**Computed values of density, volume per atom and orbital moment of the most magnetic element for crystals that contain manganese**

Values of density, volume per atom and orbital moment of the most magnetic element are given for 6 crystals that contain manganese. All were obtained from WC calculations performed with GPAW.

| crystal | structure | density (g/cm³) | volume per atom (Å³) | orbital moment of the most magnetic element (μB) |
|---|---|---|---|---|
| Mn3Ge | Cu3Au type | 8.4 | 11.752 | 0.023 |
| MnAlCo2 | Heusler | 7.4 | 11.251 | 0.025 |
| Mn2AlCo4Ge | P4/mmm | 8.1 | 11.342 | 0.026 |
| MnCo2Ge | Heusler | 8.9 | 11.437 | 0.028 |
| RbMnSb | P4/nmm | 4.8 | 30.390 | 0.056 |
| RbMnBi | P4/nmm | 5.9 | 32.790 | 0.080 |

The orbital moment of the most magnetic element and the volume per atom tend to increase together across the table. Contrary to this tendency, the volume per atom of Mn2AlCo4Ge (11.342 Å³) is smaller than that of Mn3Ge (11.752 Å³), even though the orbital moment of the most magnetic element of Mn2AlCo4Ge (0.026 μB) is higher than that of Mn3Ge (0.023 μB).